I ran PET-OMat-S+D3(BJ) calculations in UPET for 13 tellurium vacancies, and the table gives their outward shift of the neighbours, defect formation energy and maximum shift of a host atom.

| crystal | crystal structure | defect | mean outward shift of neighbours (Å) | defect formation energy (eV) | max. shift of a host atom (Å) |
|---|---|---|---|---|---|
| BiSbTe3 | R3m | Te vacancy (next to 3 Bi and 3 Sb), cell of 34 atoms | 0.01 | 1.80 | 0.152 |
| ReTeS | F-43m | Te vacancy, cell of 23 atoms | 0.05 | 3.31 | 0.075 |
| Bi2Te3 | R-3m | Te vacancy (6-fold site), −2.25% biaxial strain in the (0001) plane, cell of 34 atoms | −0.06 | 1.50 | 0.176 |
| Bi2Sb4Te7Se2 | Cm | Te vacancy (site 2 of 7), cell of 29 atoms | −0.12 | 1.67 | 0.405 |
| CdHg3Te4 | P-43m | Te vacancy, cell of 31 atoms | −0.50 | 1.84 | 0.886 |
| CdTe | wurtzite | Te vacancy, cell of 35 atoms | −0.23 | 2.45 | 0.966 |
| Zn6Te5Se | P3m1 | Te vacancy (site 1 of 5), cell of 35 atoms | −0.49 | 3.11 | 0.851 |
| Bi2SbTe3 | P3m1 | Te vacancy (site 4 of 6), cell of 35 atoms | −0.21 | 1.54 | 0.213 |
| Ga2In2TeSe3 | P3m1 | Te vacancy, −3% biaxial strain in the (0001) plane, cell of 31 atoms | −0.35 | 0.54 | 0.374 |
| Te | P3_121 | Te vacancy, cell of 26 atoms | −0.19 | 0.80 | 0.289 |
| Cd2TeSe | P3m1 | Te vacancy, +1.5% biaxial strain in the (0001) plane, cell of 35 atoms | −0.38 | 2.50 | 0.768 |
| InBi2SbTe6 | – | Te vacancy (next to 4 Bi, 1 In and 1 Sb), sheet, cell of 19 atoms | −0.14 | 1.78 | 0.434 |
| BiSb3Te6 | – | Te vacancy (site 4 of 6), sheet, cell of 19 atoms | −0.21 | 1.98 | 0.474 |

At the top of the outward shift of the neighbours range is the Te vacancy in ReTeS with 0.05 Å, and at the bottom is the Te vacancy in CdHg3Te4 with −0.50 Å. Where the maximum shift of a host atom is larger, the outward shift of the neighbours is mostly smaller. The tendency does not hold for the Te vacancy in Bi2Sb4Te7Se2 and the Te vacancy in Bi2SbTe3. With 0.405 Å against 0.213 Å, the Te vacancy in Bi2Sb4Te7Se2 has the larger maximum shift of a host atom, but its outward shift of the neighbours, −0.12 Å, is larger than that of the Te vacancy in Bi2SbTe3, −0.21 Å.

All defects here are neutral. Their energies refer to atoms exchanged with the pure elements.